# Crystals of two elements: density of states near the Fermi level and volume per atom

We take 15 crystals of two elements and compare their density of states near the Fermi level and volume per atom, calculated with PBE using GPAW. No calculation is needed for the mean atomic mass, since the formula fixes it.

<table>
<tr><th>crystal</th><th>structure</th><th>DOS within 0.2 eV of the Fermi level (states/eV per atom)</th><th>mean atomic mass (u)</th><th>volume per atom (Å³)</th></tr>
<tr><td>ZrC</td><td>P6_3/mmc</td><td>0.10</td><td>52</td><td>15.34</td></tr>
<tr><td>Na3Sb</td><td>Pmm2</td><td>0.27</td><td>48</td><td>28.90</td></tr>
<tr><td>Au5Sn</td><td>R32</td><td>0.29</td><td>184</td><td>19.05</td></tr>
<tr><td>HfSe2</td><td>fluorite</td><td>0.29</td><td>112</td><td>23.55</td></tr>
<tr><td>In2Te3</td><td>R-3m</td><td>0.29</td><td>122</td><td>31.57</td></tr>
<tr><td>SiSn</td><td>I-4m2</td><td>0.42</td><td>73</td><td>21.88</td></tr>
<tr><td>GaSe</td><td>rock salt</td><td>0.43</td><td>74</td><td>21.09</td></tr>
<tr><td>SiSb</td><td>rock salt</td><td>0.44</td><td>75</td><td>22.54</td></tr>
<tr><td>In5Bi3</td><td>R3m</td><td>0.49</td><td>150</td><td>30.57</td></tr>
<tr><td>InC</td><td>rock salt</td><td>0.53</td><td>63</td><td>13.99</td></tr>
<tr><td>GaGe</td><td>zinc blende</td><td>0.62</td><td>71</td><td>24.61</td></tr>
<tr><td>BaZn2</td><td>Imma</td><td>0.67</td><td>89</td><td>28.52</td></tr>
<tr><td>Fe3Sn</td><td>Fm-3m</td><td>0.89</td><td>72</td><td>13.67</td></tr>
<tr><td>TaAs</td><td>zinc blende</td><td>1.22</td><td>128</td><td>24.49</td></tr>
<tr><td>Pt2Ir</td><td>Immm</td><td>1.74</td><td>194</td><td>15.21</td></tr>
</table>

The largest volume per atom belongs to In2Te3, at 31.57 Å³, and the smallest volume per atom to Fe3Sn, at 13.67 Å³. In this table, density of states near the Fermi level and volume per atom show no clear relation.